**Calculated values of density, mean nearest-neighbour distance, minimum optical phonon frequency and shear modulus for crystals that contain mercury**

Calculations with SevenNet-l3i5+D3(BJ), carried out in SevenNet 0.13.0, gave the density, mean nearest-neighbour distance, minimum optical phonon frequency and shear modulus of 12 crystals that contain mercury shown in the table.

| crystal | structure | density (g/cm³) | mean nearest-neighbour distance (Å) | min. optical phonon at Γ (cm⁻¹) | shear modulus (GPa) |
|---|---|---|---|---|---|
| Mg4HgO5 | Immm | 5.9 | 2.09 | -80 | 67.4 |
| ZnHg5S6 | Pm | 7.0 | 2.48 | 14 | 12.9 |
| Zn2Cd5HgSe8 | P3m1 | 5.8 | 2.59 | 14 | 12.7 |
| HgS | P6_3mc | 7.4 | 2.57 | 15 | 11.2 |
| Cd7HgSe2S6 | Cm | 5.3 | 2.56 | 20 | 12.2 |
| ZnHgSe2 | P6_3mc | 6.8 | 2.52 | 21 | 14.5 |
| Mg2CdHg2S5 | I-4m2 | 4.9 | 2.49 | 23 | 13.8 |
| Zn7HgSe2S6 | Cm | 5.0 | 2.36 | 25 | 23.6 |
| Mg7HgSe2S6 | Cm | 3.2 | 2.46 | 27 | 15.9 |
| ZnHgSeS | R3m | 6.5 | 2.45 | 33 | 13.9 |
| ZnHgS2 | P3m1 | 6.1 | 2.39 | 40 | 18.2 |
| MgHgS2 | P3m1 | 5.0 | 2.47 | 48 | 14.8 |

Among these crystals, the shear modulus reached its maximum of 67.4 GPa for Mg4HgO5 and its minimum of 11.2 GPa for HgS. Crystals with a larger mean nearest-neighbour distance generally had a lower shear modulus, although the trend was not strict. For ZnHgSe2 and ZnHg5S6, the relation was reversed: ZnHgSe2 had the larger mean nearest-neighbour distance (2.52 Å, compared with 2.48 Å), yet its shear modulus (14.5 GPa) was higher than that of ZnHg5S6 (12.9 GPa). The 9 crystals that contain sulfur had a mean shear modulus of 15.2 GPa, compared with 31.5 GPa for the remainder.

In the table, imaginary phonon frequencies were listed as negative numbers. Their presence showed that the structure was not stable in the form considered.